We calculated the volume per atom and net spin moment per atom of 10 crystals of four elements with PBE in VASP, and the table summarizes the results. Unlike the other columns, the mean atomic mass follows from the chemical formula and needs no calculation.

\begin{tabular}{lrrr}
\hline
crystal & volume per atom (Å³) & mean atomic mass (u) & net moment per atom (μB) \\
\hline
Mg2Ni5GeB2 (P4/mbm) & 11.17 & 43.6 & 0.00 \\
V3Al2CoB (Fd-3m) & 12.30 & 39.5 & 0.00 \\
Mn2BiSbO6 (R3) & 12.75 & 53.7 & 0.80 \\
Al7Co2Cu3Ru2 (P4mm) & 12.96 & 50.0 & 0.02 \\
MgMnGe2N4 (Cm) & 13.58 & 35.1 & 0.62 \\
NbCoPtSi3 (Pmc2\_1) & 14.61 & 71.9 & 0.00 \\
Zr3Fe2SiP2 (Cmcm) & 15.14 & 59.4 & 0.01 \\
Ta4Co2WMo (P4/nmm) & 15.82 & 140.2 & 0.26 \\
NdY2ClO4 (P4/mmm) & 17.80 & 52.7 & 0.37 \\
TiGaInAs3 (P3m1) & 26.08 & 76.2 & 0.16 \\
\hline
\end{tabular}

The volume per atom is largest for TiGaInAs3 (26.08 Å³) and smallest for Mg2Ni5GeB2 (11.17 Å³). Crystals with a higher mean atomic mass mostly have a larger volume per atom as well, though this is a tendency and not a strict rule. Compare NbCoPtSi3 with NdY2ClO4. Although NbCoPtSi3 has the higher mean atomic mass (71.9 u versus 52.7 u), its volume per atom of 14.61 Å³ is smaller than the 17.80 Å³ of NdY2ClO4.